### Crystals that contain oxygen: band gaps

Listed: band gaps of 8 crystals that contain oxygen, computed with LDA in ABINIT. The geometries used here come from an earlier relaxation with PBEsol. The mean atomic mass is not a calculated result. It follows from the formula.

```
crystal    structure  band gap (eV)  mean atomic mass (u)
Sc2ZnSiO6      P-6m2            0.7                  27.9
HfSiO4      I4_1/amd            5.4                  45.1
NaReO4        I4_1/a            3.5                  45.5
Sc2WN2O2       P-6m2            0.0                  47.7
HfTi2WO8        C222            0.0                  48.8
TaSbO5          Amm2            1.1                  54.7
Ba2ZrHfO6      Fm-3m            3.3                  64.0
ScBiSeO2        I4mm            1.3                  73.0
```

The 3 crystals that contain scandium have a mean band gap of 0.7 eV, the others a mean of 2.7 eV. The mean atomic mass and the band gap vary independently of each other in this set, as far as can be seen. Calculated band gaps at the LDA level are usually lower than measured ones.